### Results for crystals of space group P3m1 that contain sulfur: bulk modulus, effective electron mass and Poisson's ratio

For 12 crystals of space group P3m1 that contain sulfur, the table reports the bulk modulus, effective electron mass and Poisson's ratio as calculated with PBEsol in VASP.

| crystal | bulk modulus (GPa) | electron mass (mₑ) | Poisson's ratio |
|---|---|---|---|
| Sc2CS | 83.37 | 1.132 | 0.3913 |
| MgBeHgS3 | 64.86 | 0.191 | 0.3756 |
| Mg3Cd3Se5S | 51.26 | 0.136 | 0.3675 |
| Mg4TeS3 | 50.12 | 0.242 | 0.3633 |
| Mg6TeS5 | 53.05 | 0.244 | 0.3629 |
| Mg6TeSe3S2 | 48.12 | 0.207 | 0.3609 |
| ZnCdHgS3 | 64.62 | 0.072 | 0.3602 |
| MgZn2Cd3S6 | 64.99 | 0.159 | 0.3557 |
| Zn2CdHgSe2S2 | 62.23 | 0.071 | 0.3481 |
| Zn2Cd2SeS3 | 64.21 | 0.115 | 0.3477 |
| Zn3CdS4 | 72.37 | 0.156 | 0.3290 |
| Zn3Te2S | 55.98 | 0.107 | 0.3019 |

A larger effective electron mass generally goes along with a higher Poisson's ratio in this table, although the trend is not strict. One exception involves Zn3CdS4 and ZnCdHgS3. The effective electron mass of Zn3CdS4 (0.156 mₑ) exceeds that of ZnCdHgS3 (0.072 mₑ), while its Poisson's ratio (0.3290) is lower than that of ZnCdHgS3 (0.3602). The effective electron mass ranges from 0.071 mₑ for Zn2CdHgSe2S2 to 1.132 mₑ for Sc2CS.